## Point defects in crystals that contain germanium: distance to the site's neighbours and change in volume per atom

For 12 point defects in crystals that contain germanium we list here the distance to the site's neighbours and change in volume per atom, which were obtained from calculations with PBEsol, carried out in GPAW 26.7.0.

| crystal | crystal structure | defect | mean distance to neighbours (Å) | change in volume (%) |
|---|---|---|---|---|
| Co4Si3Ge | R3 | Ni-doped, cell of 32 atoms | 2.55 | 0.21 |
| Si3Ge3N8 | Pm | 12.5% Se | 2.55 | 7.02 |
| Si3Ge7 | R3m | Bi-doped, cell of 30 atoms | 2.71 | 3.12 |
| Ge | diamond | Ga-doped, cell of 32 atoms | 2.44 | -0.04 |
| SiGe | R3m | B-doped, +2.4% biaxial strain in the (0001) plane, cell of 32 atoms | 2.15 | -1.27 |
| GeO2 | rutile | Cl-doped, cell of 24 atoms | 2.28 | 8.17 |
| Hf3Ge2 | P4/mbm | Y-doped, cell of 30 atoms | 2.83 | 1.21 |
| SiGe6 | Cm | 4.17% Ga | 2.43 | 0.12 |
| Ge4Sn | Imm2 | 12.5% As | 2.49 | 1.38 |
| SiGe3 | Pmm2 | Sb-doped, −3% biaxial strain in the (100) plane, cell of 64 atoms | 2.57 | 0.60 |
| SiGe2Sn | P-4m2 | 25% Sb | 2.73 | 6.53 |
| Ge2SnTe2Se | P3m1 | As-doped, cell of 24 atoms | 2.83 | -1.74 |

In this table the distance to the site's neighbours does not follow the change in volume per atom in any evident manner. Among the 3 crystals that contain tin, the distance to the site's neighbours is 2.68 Å on average, while the remaining crystals give a mean of 2.50 Å.